## Minimum direct gaps: values for crystals of three elements

Calculations with MS2 in VASP supplied the minimum direct gaps shown below for 6 crystals of three elements. The calculations start from structures relaxed beforehand with r2SCAN+rVV10. The mean atomic mass is not a calculated result but follows directly from the formula.

| crystal | structure | minimum direct gap (eV) | mean atomic mass (u) |
|---|---|---|---|
| Pb4Se3S | Pmm2 | 0.409 | 137.22 |
| Pb4Se3S | P4/mmm | 0.369 | 137.22 |
| WMo3Te8 | Imm2 | 0.972 | 124.37 |
| PtSeS | P3m1 | 0.830 | 102.04 |
| SnSeS | Pm | 1.132 | 76.58 |
| GeSb2S4 | R3m | 0.202 | 63.48 |

Sorting the crystals by mean atomic mass leaves the minimum direct gap without any clear pattern. The minimum direct gap ranges from 0.202 eV for GeSb2S4 to 1.132 eV for SnSeS.